### Calculated distance to the site's neighbours and change in volume per atom of point defects in crystals that contain oxygen

For each of 9 point defects in crystals that contain oxygen, the table gives the distance to the site's neighbours and change in volume per atom as calculated with PBEsol in Quantum ESPRESSO 7.5.

```
crystal    crystal structure                                                               defect  mean distance to neighbours (Å)  change in volume (%)
CaAgPO4                 Cmcm                                           Hg-doped, cell of 28 atoms                            2.561                   1.9
Mg2SO                 P4/mmm  Cl-doped, +0.5% biaxial strain in the (001) plane, cell of 32 atoms                            2.457                   1.4
RuBiO3                   R3c                                           Sn-doped, cell of 30 atoms                            2.293                  -1.3
AlBO3                   R-3c                                           Pb-doped, cell of 40 atoms                            2.254                   6.7
IrO2                  rutile                                                               25% Sb                            2.017                   3.8
SrHf2PbO6              I-42m                                            V-doped, cell of 40 atoms                            1.961                  -2.0
MnFeC2O6                 R-3                                           Ga-doped, cell of 40 atoms                            1.769                   2.6
TaNbV2O10                 P4                                                                 5% N                            1.742                   0.4
GeC3O8                    C2                                                              6.25% N                            1.458                   0.0
```

Within this set, the distance to the site's neighbours gives no useful indication of the change in volume per atom. The distance to the site's neighbours is largest for Hg-doped CaAgPO4 and smallest for GeC3O8 with 6.25% N, at 2.561 Å and 1.458 Å respectively.